## Maximum zone-centre phonon frequency without LO shift, minimum direct gap and minimum optical phonon frequency computed for crystals of space group P2/m

Listed below are 9 crystals of space group P2/m with their maximum zone-centre phonon frequency without LO shift, minimum direct gap and minimum optical phonon frequency, as calculated with PBEsol in VASP.

```
crystal,"max. phonon at Γ, no LO shift (cm⁻¹)",minimum direct gap (eV),min. optical phonon at Γ (cm⁻¹)
CaScBiTe2Se2,226.0,0.824,46.91
ScAg2BiS4,270.9,1.193,20.86
Y2AlGaN4,608.7,0.992,51.21
LuSc2InN4,609.9,0.602,108.58
YAl2InN4,641.9,1.515,119.11
Sc2GaInN4,648.4,1.792,90.93
Mg4GeSnO8,693.6,3.091,123.85
ScAlCu2O4,718.9,2.063,56.09
GaInB2N4,1724.8,2.216,113.15
```

- No crystal in the table exceeded Mg4GeSnO8 in minimum direct gap, which came to 3.091 eV, and none fell below LuSc2InN4, at 0.602 eV.
- The table showed a tendency for crystals of higher maximum zone-centre phonon frequency without LO shift to have a larger minimum direct gap.
- Compared with ScAg2BiS4, LuSc2InN4 had a higher maximum zone-centre phonon frequency without LO shift, 609.9 cm⁻¹ against 270.9 cm⁻¹, but a smaller minimum direct gap, 0.602 eV against 1.193 eV, contrary to the tendency.